## Lattice parameters c computed for crystals of space group Cmm2 that contain sulfur

The table lists lattice parameters c for 11 crystals of space group Cmm2 that contain sulfur, calculated with PBEsol in the unnamed code. The formula alone gives the mean atomic mass. It is not a calculated result.

\begin{tabular}{lrr}
\hline
crystal & c (Å) & mean atomic mass (u) \\
\hline
ZnCd3Te2S2 & 6.016 & 90 \\
ZnCd3Se2S2 & 5.835 & 78 \\
TaCu3Se2S2 & 5.508 & 74 \\
MgCd3Se2S2 & 5.910 & 73 \\
BeCd3Se2S2 & 5.698 & 71 \\
W2S3O3 & 6.113 & 64 \\
Cu3AsSe2S2 & 5.392 & 61 \\
YScAg2S4 & 3.964 & 60 \\
NiCu3Se2S2 & 5.275 & 59 \\
FeCu3Se2S2 & 5.343 & 59 \\
MnCu3Se2S2 & 5.399 & 58 \\
\hline
\end{tabular}

The lattice parameter c is largest for W2S3O3 (6.113 Å) and smallest for YScAg2S4 (3.964 Å). Where the mean atomic mass is higher, the lattice parameter c is mostly larger as well. ZnCd3Se2S2 is an exception: its mean atomic mass is higher than that of W2S3O3 (78 u against 64 u), yet its lattice parameter c is smaller (5.835 Å against 6.113 Å). Cu3AsSe2S2 and YScAg2S4 have nearly the same mean atomic mass (61 u and 60 u) but a clearly different lattice parameter c (5.392 Å and 3.964 Å).